**Crystals that contain bismuth, with calculated density, formation energy and volume per atom**

Calculated data: density, formation energy and volume per atom of 9 crystals that contain bismuth. Method: SevenNet-0. Program: SevenNet.

| crystal | structure | density (g/cm³) | formation energy (eV/atom) | volume per atom (Å³) |
|---|---|---|---|---|
| Ba2AgAuBi2 | P-6m2 | 8.1 | -0.7567 | 34.21 |
| Ga3Bi2As | P3m1 | 6.5 | -0.0680 | 29.83 |
| Ge3Bi2Te3Se3 | C2/m | 6.4 | -0.1757 | 29.72 |
| CuBiTe2 | R-3m | 8.1 | -0.1093 | 27.10 |
| ZrPbBi2O6 | Pmm2 | 7.5 | -1.6655 | 18.10 |
| LiPb2BiO6 | P4/mmm | 7.9 | -0.8321 | 15.36 |
| Na3BiO4 | P2/c | 5.2 | -1.4142 | 13.65 |
| AlBiO4 | P-42_1m | 7.0 | -1.5919 | 11.89 |
| AlBiO3 | R3c | 8.3 | -2.1213 | 11.34 |

Formation energy and volume per atom tend to rise together. Where the formation energy is higher, the volume per atom is mostly larger. CuBiTe2 goes against this: its formation energy is higher than that of Ba2AgAuBi2 (-0.1093 eV/atom against -0.7567 eV/atom), yet its volume per atom is smaller (27.10 Å³ against 34.21 Å³). Ga3Bi2As has the highest formation energy in the table, -0.0680 eV/atom. AlBiO3 has the lowest formation energy, -2.1213 eV/atom.